Calculations with PBE in VASP give the electronic permittivity and Poisson's ratio of the 15 crystals of space group I-4m2 shown in the table.

```
crystal,electronic relative permittivity,Poisson's ratio
Al3As2P,9.06,0.256
TaNbB2O8,5.56,0.258
TiSnO4,5.38,0.374
HfTiSiGeO8,5.10,0.308
ScNbSi2O8,4.70,0.291
LaNbSi2O8,4.62,0.336
LaTaGe2O8,4.58,0.331
ZrHfTiSiO8,4.57,0.336
YNbSi2O8,4.50,0.297
LaTaSi2O8,4.27,0.330
ZrHfO4,4.26,0.384
LaScAs2O8,3.94,0.342
NaLiPtH4,3.88,0.322
Y2AsPO8,3.43,0.310
CsRbK2I2Br2,2.60,0.285
```

No clear trend connects the Poisson's ratio with the electronic permittivity for these crystals. The series ScNbSi2O8 0.291, YNbSi2O8 0.297, LaNbSi2O8 0.336 varies only one element down a group of the periodic table. The Poisson's ratio rises at every step.